### Mean nearest-neighbour distance and surface energy of films that contain fluorine

We ran SevenNet-0+D3(BJ) calculations in SevenNet for 10 films that contain fluorine. The table shows the resulting mean nearest-neighbour distance and surface energy.

\begin{tabular}{lrrrr}
\hline
crystal & crystal structure & film & mean nearest-neighbour distance (Å) & surface energy (J/m²) \\
\hline
ZrNF(110) & half-Heusler & 5.5 Å & 2.1838 & 1.30 \\
CaF2(311) & fluorite & 6.5 Å & 2.1745 & 1.04 \\
LaOF(110) & half-Heusler & 10.2 Å & 2.3896 & 0.91 \\
CaHfO2F2(11-20) & R3m & 3.7 Å & 2.0652 & 0.87 \\
LaTeF(100) & P4/nmm & 10.6 Å & 2.6926 & 0.85 \\
LiInF4(010) & Pbcn & 5.9 Å & 1.9378 & 0.52 \\
BaIF(100) & P4/nmm & 9.2 Å & 2.9033 & 0.41 \\
CsF(110) & rock salt & 12.6 Å & 2.8996 & 0.38 \\
RbF(001) & rock salt & 17.2 Å & 2.8140 & 0.28 \\
BaNiF6(11-20) & R-3m & 7.3 Å & 1.9170 & 0.27 \\
\hline
\end{tabular}

The surface energy is highest for ZrNF(110), with 1.30 J/m², and lowest for BaNiF6(11-20), with 0.27 J/m². In this set, the surface energy does not follow the mean nearest-neighbour distance in any clear way.